### The minimum direct gap, mean nearest-neighbour distance and effective electron mass of crystals of space group Cmcm

In this table you will find 11 crystals of space group Cmcm. I computed their minimum direct gap, mean nearest-neighbour distance and effective electron mass with r2SCAN, running VASP 6.6.1. The mean atomic mass is taken from the formula, so it is not a calculated result like the rest of the table.

| crystal | mean atomic mass (u) | minimum direct gap (eV) | mean nearest-neighbour distance (Å) | electron mass (mₑ) |
|---|---|---|---|---|
| Na2SeO4 | 26.99 | 4.4 | 1.836 | 0.56 |
| CsAg2Cl3 | 75.83 | 2.8 | 2.734 | 0.48 |
| AgBr | 93.89 | 2.1 | 2.856 | 0.20 |
| BiPO4 | 50.66 | 4.6 | 1.681 | 0.56 |
| InBr | 97.36 | 1.6 | 2.989 | 0.25 |
| TlPbI3 | 158.46 | 2.5 | 3.284 | 0.37 |
| K2CuSb | 65.88 | 1.5 | 3.017 | 0.43 |
| SnS | 75.38 | 1.1 | 2.571 | 0.24 |
| BaSrZr2O6 | 50.34 | 4.0 | 2.225 | 0.60 |
| SiO2 | 20.03 | 6.2 | 1.604 | 0.63 |
| TaNbO5 | 50.55 | 1.7 | 1.906 | 0.43 |

I find the largest minimum direct gap for SiO2, at 6.2 eV, and the smallest for SnS, at 1.1 eV. As a rough rule, the larger the minimum direct gap, the larger the effective electron mass, with some exceptions. Compare AgBr and K2CuSb. The minimum direct gap is 2.1 eV for AgBr and 1.5 eV for K2CuSb, the effective electron mass 0.20 mₑ and 0.43 mₑ. Here the crystal with the larger minimum direct gap has the smaller effective electron mass, contrary to the trend. Among the 5 crystals that contain oxygen, the minimum direct gap averages 4.2 eV. Among the others it averages 1.9 eV.